The minimum direct gap, volume per atom and density of 18 crystals that contain lithium follow. They were calculated with VASP, using PBE. The mass column needs no calculation. The formula fixes it.

| crystal | structure | mean atomic mass (u) | minimum direct gap (eV) | volume per atom (Å³) | density (g/cm³) |
|---|---|---|---|---|---|
| Li2WSnS6 | R3 | 51 | 0.63 | 22.314 | 3.786 |
| CaLi3MnAs3 | R-3 | 43 | 0.44 | 20.077 | 3.521 |
| LiNbZnO4 | P4_322 | 33 | 4.11 | 11.427 | 4.759 |
| LiLaZrHfO6 | I-4 | 51 | 3.81 | 13.440 | 6.320 |
| LiPbOF | P4/nmm | 62 | 2.65 | 13.398 | 7.720 |
| LiCl | wurtzite | 21 | 5.93 | 21.037 | 1.673 |
| NaLiC2 | C2/c | 13 | 3.51 | 15.047 | 1.488 |
| LiTaO3 | P6_322 | 47 | 3.29 | 10.061 | 7.786 |
| Li5NbO5 | C2/m | 19 | 3.21 | 9.889 | 3.169 |
| Li2NbSbO6 | Amm2 | 32 | 1.54 | 14.647 | 3.679 |
| Li2H2NCl | Pm | 11 | 2.97 | 10.577 | 1.710 |
| LiInTeSe | I2_12_12_1 | 82 | 1.43 | 30.343 | 4.492 |
| LiAg2SbI6 | P4/m | 111 | 0.24 | 38.472 | 4.773 |
| Li2CS3 | C2/m | 20 | 0.80 | 19.604 | 1.723 |
| Li8ZrO6 | R-3 | 16 | 5.14 | 9.089 | 2.957 |
| Li2SiO3 | Cmc2_1 | 15 | 5.45 | 10.112 | 2.462 |
| LiSbO2 | Pmma | 40 | 2.13 | 14.195 | 4.700 |
| LiCoO2 | P6_3mc | 24 | 1.06 | 8.276 | 4.909 |

As a rule, the mean atomic mass is higher where the density is higher. The rule is not strict. Not every pair fits. For LiCoO2 the density is 4.909 g/cm³ and the mean atomic mass is 24 u. For Li2WSnS6 they are 3.786 g/cm³ and 51 u. The mean atomic mass of LiCoO2 is lower, although its density is higher.

Heavier atoms raise density. Larger volume per atom lowers it. In Li2WSnS6 the second effect wins: its volume per atom is 22.314 Å³, while that of LiCoO2 is 8.276 Å³. So Li2WSnS6 is less dense. LiTaO3 and LiInTeSe form a further exception. With 7.786 g/cm³, LiTaO3 has a higher density than LiInTeSe with 4.492 g/cm³. But the mean atomic mass of LiTaO3 is lower: 47 u for LiTaO3, 82 u for LiInTeSe. Why is LiInTeSe less dense than LiTaO3 despite its heavier atoms? The volume per atom of LiInTeSe is 30.343 Å³. For LiTaO3 it is 10.061 Å³. Density equals mean atomic mass divided by volume per atom, and the volume difference outweighs the mass difference. The mean density is 4.846 g/cm³ for the 10 crystals that contain oxygen, and 2.896 g/cm³ for the rest. The density is almost equal for LiAg2SbI6 (4.773 g/cm³) and LiSbO2 (4.700 g/cm³). The mean atomic mass is not: 111 u against 40 u. The density ranges from 1.488 g/cm³ for NaLiC2 to 7.786 g/cm³ for LiTaO3.